# Table of mean nearest-neighbour distance, minimum direct gap, formation energy and density for crystals of space group P4/mmm

Calculated mean nearest-neighbour distance, minimum direct gap, formation energy and density (method LAK, code VASP 6.6.1) are tabulated for 7 crystals of space group P4/mmm.

| crystal | mean nearest-neighbour distance (Å) | minimum direct gap (eV) | formation energy (eV/atom) | density (g/cm³) |
|---|---|---|---|---|
| YScN2 | 2.38 | 0.672 | -1.9142 | 5.0 |
| CsRbPb2Br6 | 3.23 | 2.398 | -1.6228 | 4.3 |
| La2YAlO6 | 2.13 | 2.414 | -3.4420 | 5.9 |
| Mg3ZnO4 | 2.10 | 4.538 | -2.6754 | 4.4 |
| K2IBr | 3.42 | 4.624 | -1.9529 | 3.0 |
| Na2IBr | 3.09 | 4.676 | -1.7428 | 3.4 |
| Li2IBr | 2.90 | 5.414 | -1.6266 | 3.7 |

The highest density belongs to La2YAlO6 and the lowest density to K2IBr. Crystals with a higher density tend to have a smaller mean nearest-neighbour distance. The trend does not hold for YScN2 compared with Mg3ZnO4. With a density of 5.0 g/cm³ against 4.4 g/cm³, YScN2 still has the larger mean nearest-neighbour distance, 2.38 Å against 2.10 Å. Within one group, the density falls with each heavier member of the series Li2IBr 3.7 g/cm³, Na2IBr 3.4 g/cm³, K2IBr 3.0 g/cm³.